### Computed mean nearest-neighbour distance, formation energy and density of selected crystals of space group I4/mmm

Calculations with PBEsol in VASP 6.6.1 supplied the mean nearest-neighbour distance, formation energy and density shown below for 12 crystals of space group I4/mmm.

```
crystal	mean nearest-neighbour distance (Å)	formation energy (eV/atom)	density (g/cm³)
In2CdAg5	2.9312	-0.05	10.0
Lu2HgO4	2.0239	-1.80	9.7
Ti2Nb3N5	2.1298	-1.51	7.3
Zn3Te2Se	2.6790	-0.22	6.9
Zr4TiC2N3	2.2144	-1.54	6.8
Ba2La2MnO6	2.2624	-2.71	6.5
CaCu2Ge2	2.5645	-0.42	6.1
SrAg2Si2	2.6308	-0.36	6.1
CaCd2N2	2.2734	0.30	6.1
CaCo2P2	2.3598	-0.95	5.4
CsV2P2	2.6021	-0.53	4.4
TaBe12	2.1543	-0.14	4.3
```

Across the table, the formation energy does not follow the density in any evident way.